### Crystals of space group P6_222 that contain silicon: lattice parameter c and formation energy

Calculations with PBE in VASP provide the lattice parameter c and formation energy of 8 crystals of space group P6_222 that contain silicon, which are given in the table below.

| crystal | c (Å) | formation energy (eV/atom) |
|---|---|---|
| SiSe2 | 7.30 | -0.199 |
| WSi2 | 6.65 | -0.269 |
| SiS2 | 6.90 | -0.393 |
| MoSi2 | 6.61 | -0.466 |
| TaSi2 | 6.59 | -0.473 |
| VSi2 | 6.36 | -0.486 |
| NbSi2 | 6.61 | -0.561 |
| SiO2 | 5.59 | -2.800 |

- SiSe2 shows the highest formation energy in the table (-0.199 eV/atom), while the lowest belongs to SiO2 (-2.800 eV/atom).
- A tendency can be seen in the table: a higher formation energy mostly comes with a larger lattice parameter c.
- An exception is TaSi2. Its formation energy of -0.473 eV/atom exceeds the -0.561 eV/atom of NbSi2, but its lattice parameter c, 6.59 Å, is smaller than that of NbSi2, 6.61 Å.